# Films with (110) faces: mean nearest-neighbour distance, density of states near the Fermi level and surface energy

The table lists the mean nearest-neighbour distance, density of states near the Fermi level and surface energy of 9 films with (110) faces. All values were calculated with LDA in the unnamed plane-wave code.

| crystal | crystal structure | film | mean nearest-neighbour distance (Å) | DOS within 0.2 eV of the Fermi level (states/eV per atom) | surface energy (J/m²) |
|---|---|---|---|---|---|
| TiAg(110) | P4/nmm | 8.0 Å | 2.740 | 1.14 | 1.992 |
| Fe3CoB2(110) | Fmm2 | 3.5 Å | 1.956 | 0.98 | 3.353 |
| ThS(110) | rock salt | 10.0 Å | 2.780 | 0.96 | 1.573 |
| Ta2Nb4C3(110) | C2/m | 8.9 Å | 2.107 | 0.62 | 3.393 |
| Al2CoNi(110) | P4/mmm | 9.9 Å | 2.392 | 0.56 | 2.137 |
| MnRhP4(110) | P2/m | 9.7 Å | 2.206 | 0.53 | 1.693 |
| MnZnS2(110) | P4/mmm | 7.3 Å | 2.417 | 0.40 | 0.606 |
| FeSi(110) | CsCl type | 13.5 Å | 2.309 | 0.39 | 2.094 |
| Ni3Sn2Sb2(110) | C2/m | 11.3 Å | 2.490 | 0.36 | 1.088 |

There is a broad trend in the table. A larger mean nearest-neighbour distance tends to go with a lower surface energy, though not in every case. Not every crystal fits. TiAg(110) has the larger mean nearest-neighbour distance (2.740 Å, against 2.417 Å for MnZnS2(110)) but the higher surface energy (1.992 J/m², against 0.606 J/m²). Al2CoNi(110) and MnZnS2(110) have nearly the same mean nearest-neighbour distance, 2.392 Å and 2.417 Å, but clearly different surface energies: 2.137 J/m² and 0.606 J/m².